### Computed values of refractive index, heat capacity at 300 K and Poisson's ratio in crystals of two elements

VASP 6.6.1 was used with LDA to calculate refractive index, heat capacity at 300 K and Poisson's ratio. The calculations cover 7 crystals of two elements. The table below gives the results.

```
crystal              long-wavelength refractive index  isobaric heat capacity at 300 K (J/(K·mol of atoms))  Poisson's ratio
Li2O (antifluorite)                               1.7                                                    17             0.17
SiO2 (rutile)                                     1.8                                                    14             0.22
MgTe (zinc blende)                                2.4                                                    23             0.36
AgCl (rock salt)                                  2.4                                                    25             0.44
BeSe (zinc blende)                                2.5                                                    20             0.23
CaTe (rock salt)                                  2.7                                                    24             0.24
GaP (zinc blende)                                 3.3                                                    22             0.24
```

Of all crystals in the table, AgCl has the highest Poisson's ratio, with 0.44. Li2O has the lowest, with 0.17. As a rule, the Poisson's ratio is higher in crystals whose heat capacity at 300 K is higher. The tendency does not hold for every pair. For Li2O, the heat capacity at 300 K is higher than for SiO2 (17 J/(K·mol of atoms) and 14 J/(K·mol of atoms)), but the Poisson's ratio is lower (0.17 and 0.22).